### Crystals that contain silicon, density of states near the Fermi level and mean nearest-neighbour distance

Here are density of states near the Fermi level and mean nearest-neighbour distance for 12 crystals that contain silicon. All values come from optB86b-vdW calculations run in VASP.

```
crystal            DOS within 0.2 eV of the Fermi level (states/eV per atom)  mean nearest-neighbour distance (Å)
Mn3GaCo3Si (P4mm)                                                       0.85                                 2.41
LaZnSi (P6_3/mmc)                                                       0.75                                 2.70
CoSi (Pnma)                                                             0.59                                 2.27
SiPb (NiAs type)                                                        0.58                                 2.94
CdSiN2 (P-6m2)                                                          0.51                                 1.96
NiSi (P2_13)                                                            0.34                                 2.36
CoPd3Si3Ge (Pm)                                                         0.29                                 2.39
TiTaSi4 (F222)                                                          0.26                                 2.55
SrSi2Sn2 (P-3m1)                                                        0.26                                 2.81
NiPtSi2 (Pmc2_1)                                                        0.24                                 2.33
HfTaSi4 (F222)                                                          0.23                                 2.59
SrAl2Si2 (P-3m1)                                                        0.13                                 2.65
```

The mean nearest-neighbour distance of SiPb is largest in the table at 2.94 Å, while that of CdSiN2 is smallest at 1.96 Å. In this table, density of states near the Fermi level and mean nearest-neighbour distance don't show any clear relation. With density of states near the Fermi level values of 0.59 states/eV per atom and 0.58 states/eV per atom, CoSi and SiPb are almost level, yet their mean nearest-neighbour distances differ clearly (2.27 Å against 2.94 Å).